Calculations with MACE-MPA-0 in MACE 0.3.16 were carried out for 18 crystals that contain nitrogen. The table gives the resulting bulk modulus, transverse speed of sound, Young's modulus and Poisson's ratio.

| crystal | structure | bulk modulus (GPa) | transverse speed of sound (km/s) | Young's modulus (GPa) | Poisson's ratio |
|---|---|---|---|---|---|
| CrMo2N3 | R32 | 354 | 4.4 | 424 | 0.300 |
| Hf5WN6 | P4/mmm | 302 | 2.9 | 305 | 0.331 |
| Nb3InN4 | Pm-3m | 292 | 2.7 | 163 | 0.407 |
| ZrHf4N5 | I4/m | 275 | 3.2 | 332 | 0.299 |
| Zr3NbWMoN6 | Cm | 275 | 3.5 | 280 | 0.330 |
| ZrHfNbN3 | P2_1/m | 266 | 3.4 | 296 | 0.315 |
| Zr2Ti2NbN5 | C2/m | 260 | 4.1 | 300 | 0.308 |
| Zr2SiN3 | P-3m1 | 243 | 3.8 | 248 | 0.329 |
| ZrHfMoN3 | Imm2 | 239 | 3.0 | 229 | 0.340 |
| TiAlN2 | P4/mmm | 236 | 5.5 | 357 | 0.248 |
| ZrCrN2 | P4/mmm | 218 | 3.9 | 262 | 0.299 |
| HfVCrN3 | I4mm | 216 | 3.2 | 235 | 0.319 |
| B6AsP2N3 | P31m | 200 | 5.0 | 239 | 0.301 |
| GaAlN2 | P3m1 | 169 | 4.8 | 262 | 0.242 |
| In5BN6 | R3 | 120 | 2.8 | 137 | 0.309 |
| In2PN | P-4m2 | 77 | 2.2 | 71 | 0.346 |
| Ga2PN | Pmn2_1 | 65 | 2.8 | 91 | 0.265 |
| SiGe3Sn4N8 | P1 | 38 | 2.0 | 53 | 0.268 |

As a rule, the crystals whose Young's modulus is higher are also those whose bulk modulus is higher. The tendency is not without exceptions. One departure from the trend concerns TiAlN2 and Nb3InN4. With a Young's modulus of 357 GPa, TiAlN2 lies above Nb3InN4 at 163 GPa, but its bulk modulus, 236 GPa, is lower than that of Nb3InN4, 292 GPa.